Young's modulus and elastic constant C44 calculated for crystals that contain mercury

The table summarizes the Young's modulus and elastic constant C44 computed for 10 crystals that contain mercury, using the PET-OMat-S method as implemented in UPET.

```
crystal     structure  Young's modulus (GPa)  C44 (GPa)
YHg         CsCl type                  68.97       33.1
MnHgS2          P-4m2                  41.57       22.2
Ac2ZnHg       Heusler                  39.70       22.2
Zn4Hg2SeS5       P3m1                  59.66       18.3
Mg2HgSeS2        P3m1                  45.14       14.4
Cd4HgSe5          R3m                  40.27       12.9
HgPd2Se3        P-3m1                  41.80       12.5
Cd2Hg2TeS3       P3m1                  38.06       12.0
HgSnSe2          R-3m                  17.98        4.1
Zn2NiHg        P4/mmm                  32.63        2.9
```

Among the crystals listed, YHg exhibits the highest elastic constant C44, at 33.1 GPa, while Zn2NiHg exhibits the lowest, at 2.9 GPa. A higher Young's modulus is generally accompanied by a higher elastic constant C44, although the trend is not strict. An exception is provided by HgPd2Se3 and Ac2ZnHg: HgPd2Se3 has the higher Young's modulus (41.80 GPa against 39.70 GPa), yet its elastic constant C44 is lower (12.5 GPa against 22.2 GPa).